Distance to the site's neighbours and change in volume per atom for point defects in crystals that contain germanium

This memo covers 10 point defects in crystals that contain germanium. Their distance to the site's neighbours and change in volume per atom were calculated with VASP using rVV10, and the results are tabulated below.

| crystal | crystal structure | defect | mean distance to neighbours (Å) | change in volume (%) |
|---|---|---|---|---|
| Ca2Ge2Sn | P4/mbm | 25% Sb | 2.74 | 5.08 |
| AlGe2SbTe5 | P3m1 | Sn-doped, cell of 36 atoms | 3.10 | 1.23 |
| Ge2Sb2Te5 | P-3m1 | Hf-doped, cell of 36 atoms | 2.95 | −0.11 |
| Ge4SnTe4S | R3m | Bi-doped, cell of 30 atoms | 2.89 | 0.47 |
| GeSnTe2 | Pmn2_1 | 25% Bi | 3.09 | −1.02 |
| GeBi2Te4 | R3m | I-doped, cell of 28 atoms | 3.25 | 1.39 |
| Si2Ge3Pb | P3m1 | As-doped, +0.75% biaxial strain in the (0001) plane, cell of 24 atoms | 2.66 | 0.92 |
| GeSb2Te2Se2 | R3m | Cl-doped, cell of 28 atoms | 3.12 | 0.50 |
| ScGe2SbTe5 | P3m1 | Bi-doped, cell of 36 atoms | 3.07 | −0.12 |
| GeSb2Se4 | R3m | 25% In | 2.78 | 0.51 |

In this table there is no clear relationship between change in volume per atom and distance to the site's neighbours. At the top of the range for change in volume per atom is Ca2Ge2Sn with 25% Sb, with 5.08 %. At the bottom is GeSnTe2 with 25% Bi, with −1.02 %.